### Results for films that contain oxygen: work function and density of states near the Fermi level

Each row is one of 9 films that contain oxygen. The columns hold the work function and density of states near the Fermi level. We calculated them in SIESTA with PBE.

| crystal | crystal structure | film | work function (eV) | DOS within 0.2 eV of the Fermi level (states/eV per atom) |
|---|---|---|---|---|
| V3Mn3S2O10(100) | – | 10 Å, S at the surface | 5.8 | 0.263 |
| Cr5S4O6(001) | – | 7 Å, S at the surface | 5.4 | 0.332 |
| IrWO4(100) | P-42_1m | 6.9 Å | 5.1 | 0.369 |
| IrO2(001) | rutile | 9.5 Å | 4.8 | 0.680 |
| CoPdO2(11-20) | R-3m | 4.3 Å | 4.5 | 0.946 |
| Li2CuO2(010) | Immm | 7.4 Å | 3.3 | 0.658 |
| BaSrCuO3(010) | Imm2 | 6.0 Å | 2.9 | 0.441 |
| Ba2PdO3(100) | – | 10 Å, Ba at the surface | 2.0 | 0.276 |
| NaFeO2(11-20) | R-3m | 6.1 Å | 1.8 | 0.331 |

The work function and the density of states near the Fermi level do not follow each other in any clear way in this set.